Calculated work function and mean nearest-neighbour distance of 9 films with (0001) faces are given below. Method: PBE. Program: ABINIT 10.8.3.

| crystal | crystal structure | film | work function (eV) | mean nearest-neighbour distance (Å) |
|---|---|---|---|---|
| Cs(0001) | – | 8 Å, Cs at the surface | 2.085 | 4.6749 |
| Rb(0001) | – | 8 Å, Rb at the surface | 2.281 | 4.6749 |
| K(0001) | – | 8 Å, K at the surface | 2.460 | 4.6749 |
| Na(0001) | – | 8 Å, Na at the surface | 2.659 | 3.6141 |
| LiAg2(0001) | P-3m1 | 20.5 Å | 3.976 | 2.7629 |
| Al(0001) | hcp | 4.7 Å | 4.176 | 2.8548 |
| Ag(0001) | P6_3/mmc | 16.7 Å | 4.390 | 2.9217 |
| Ti(0001) | hcp | 20.9 Å | 4.418 | 2.8169 |
| Ru(0001) | hcp | 8.6 Å | 4.994 | 2.5971 |

As a tendency, mean nearest-neighbour distance is smaller in crystals whose work function is larger. Against the tendency: work function 4.390 eV for Ag(0001) and 3.976 eV for LiAg2(0001), mean nearest-neighbour distance 2.9217 Å and 2.7629 Å. The mean nearest-neighbour distance of Ag(0001) is thus larger despite its larger work function. Ru(0001) has the largest work function in the table (4.994 eV), Cs(0001) the smallest (2.085 eV).